### Point defects in crystals that contain tin: substitution energy, change in volume per atom and distance to the site's neighbours

The table below lists the substitution energy, change in volume per atom and distance to the site's neighbours of 11 point defects in crystals that contain tin. All values were calculated with LDA in CP2K.

```
crystal	crystal structure	defect	substitution energy (eV)	change in volume (%)	mean distance to neighbours (Å)
Sn3TeSe2	P-3m1	Bi-doped, cell of 24 atoms	0.90	-0.26	3.0570
SnPb3S4	Cmmm	In-doped, cell of 32 atoms	0.33	-0.63	2.8866
MoSnSe4	P-6m2	I-doped, cell of 24 atoms	0.50	2.63	2.7796
Ge2SnTe2Se	P3m1	As-doped, cell of 24 atoms	0.71	-1.58	2.7524
CdSnS3	R32	Sb-doped, cell of 40 atoms	1.09	1.48	2.7128
SnSeS	I4_1md	In-doped, cell of 24 atoms	0.33	-0.49	2.6709
Si3Sn	P3m1	Sb-doped, cell of 36 atoms	0.40	-0.06	2.5505
MoSnS4	P-6m2	In-doped, cell of 24 atoms	-0.21	0.15	2.5497
Ge7Sn	P3m1	As-doped, cell of 32 atoms	0.37	0.70	2.5162
Si3Ge4Sn	Amm2	Al-doped, −2% biaxial strain in the (001) plane, cell of 32 atoms	0.05	-0.41	2.4120
Ge4SnC	P3m1	Ga-doped, cell of 24 atoms	-0.79	-2.56	2.3677
```

In general, the substitution energy rises with the distance to the site's neighbours, though not in every case. In-doped SnPb3S4 and Sb-doped CdSnS3 run against this tendency. In-doped SnPb3S4 has the larger distance to the site's neighbours (2.8866 Å against 2.7128 Å), yet its substitution energy is lower (0.33 eV against 1.09 eV).

The defect energies are for neutral defects. They refer to atoms exchanged with the pure elements.